Films that contain cadmium: electron affinity, minimum direct gap and ionisation energy

We calculated the electron affinity, minimum direct gap and ionisation energy of 17 films that contain cadmium. The method was PBE+D3(BJ), and the program was GPAW. Before these calculations, all structures had been relaxed with PBEsol.

\begin{tabular}{lrrrrr}
\hline
crystal & crystal structure & film & electron affinity (eV) & minimum direct gap (eV) & ionisation energy (eV) \\
\hline
CdSnBiSb(11-20) & R3m & 4.7 Å & 3.9 & 0.690 & 4.518 \\
Cd2AsBr(11-20) & P3m1 & 8.3 Å & 4.5 & 0.505 & 4.850 \\
Cd4TeSe3(10-10) & – & 15 Å, Te at the surface & 4.3 & 0.689 & 5.034 \\
Cd2Hg3Te4Se(100) & Imm2 & 9.1 Å & 4.2 & 0.932 & 5.092 \\
CdSiP2(11-20) & R3m & 7.8 Å & 4.6 & 0.724 & 5.145 \\
Mg4CdO5(10-10) & – & 14 Å, Cd at the surface & 3.9 & 1.531 & 5.429 \\
ZnCdTeSe(11-20) & P3m1 & 8.5 Å & 3.8 & 1.619 & 5.437 \\
CdTe(11-20) & wurtzite & 6.9 Å & 3.6 & 1.863 & 5.447 \\
MgCdTe2(110) & I-42d & 9.1 Å & 3.6 & 2.034 & 5.585 \\
ZnCdSe2(11-20) & R3m & 10.3 Å & 4.1 & 1.505 & 5.633 \\
ZnCdSeS(11-20) & R3m & 12.0 Å & 4.1 & 1.533 & 5.651 \\
CdSe(10-10) & – & 15 Å, Se at the surface & 4.6 & 1.109 & 5.673 \\
Zn2CdSe2S(11-20) & P3m1 & 10.1 Å & 4.0 & 1.743 & 5.742 \\
Cd2SeS(11-20) & P3m1 & 6.3 Å & 4.0 & 1.963 & 5.945 \\
BeCdSeS(11-20) & R3m & 7.7 Å & 3.7 & 2.368 & 6.052 \\
MgZn2CdS4(11-20) & P3m1 & 7.8 Å & 3.7 & 2.511 & 6.181 \\
Na2CdSnS4(001) & I-42m & 6.6 Å & 5.8 & 0.693 & 6.448 \\
\hline
\end{tabular}

3 crystals in the table contain magnesium. Their mean electron affinity is 3.7 eV. The remaining crystals average 4.2 eV. Crystals with a larger electron affinity tend to have a smaller minimum direct gap. The trend is not strict.

An example against the trend is ZnCdSe2(11-20). Its electron affinity of 4.1 eV exceeds the 3.9 eV of CdSnBiSb(11-20). Its minimum direct gap of 1.505 eV is nonetheless larger than that of CdSnBiSb(11-20), which is 0.690 eV. Another exception is found for Cd2SeS(11-20) and ZnCdTeSe(11-20). The electron affinity of Cd2SeS(11-20) is larger, at 4.0 eV compared with 3.8 eV for ZnCdTeSe(11-20). Yet the minimum direct gap of Cd2SeS(11-20) is larger, at 1.963 eV compared with 1.619 eV.